Crystals of space group Pnma that contain selenium compared by band gaps

Using the unnamed code at the r2SCAN level, we computed the band gaps of 7 crystals of space group Pnma that contain selenium. The table collects these results. No calculation is behind the mean atomic mass. The formula of each crystal determines it.

```
crystal  mean atomic mass (u)  band gap (eV)
LaYSe3                   92.9          2.224
In2Se3                   93.3          1.291
Bi2Se3                  131.0          1.276
Sb2Se3                   96.1          1.163
As2Se3                   77.4          0.912
SnSeO5                   39.7          0.496
AgSbSe                  102.9          0.184
```

No crystal in the table exceeds LaYSe3 in band gap (2.224 eV), and none falls below AgSbSe (0.184 eV). In this table the mean atomic mass and the band gap show no clear relation to each other. Compare LaYSe3 and In2Se3. The mean atomic mass hardly differs (92.9 u against 93.3 u), while the band gap differs clearly (2.224 eV against 1.291 eV). In the series As2Se3 0.912 eV, Sb2Se3 1.163 eV, Bi2Se3 1.276 eV, one element moves down its group of the periodic table, and the band gap rises at each step.